Table of band gaps for crystals that contain arsenic

For 7 crystals that contain arsenic, we calculated the band gaps with HSEsol, using VASP, and gathered the results in the table. The structures themselves were not relaxed in these calculations. That step had been done earlier with PBE. The mean atomic mass is not a calculated result. It follows directly from each crystal's formula.

```
crystal             band gap (eV)  mean atomic mass (u)
AlGa2InAs4 (R3m)             0.74                    73
AlAs (zinc blende)           2.08                    51
In4As3P (P-43m)              0.37                    89
Al4GaSbAs4 (R3m)             0.88                    60
TiGeAs2O (P2_1)              0.80                    57
LiCrAsI (P3m1)               0.52                    65
GaIn5As6 (Cm)                0.17                    91
```

Look down the table and a trend appears: crystals whose mean atomic mass is higher usually have a band gap that is smaller. Not every crystal fits. AlGa2InAs4 has a mean atomic mass of 73 u and LiCrAsI one of 65 u, so the mean atomic mass of AlGa2InAs4 is higher. Yet the band gap of AlGa2InAs4 is larger: 0.74 eV against 0.52 eV. AlAs has the largest band gap in the table, at 2.08 eV, and GaIn5As6 the smallest, at 0.17 eV.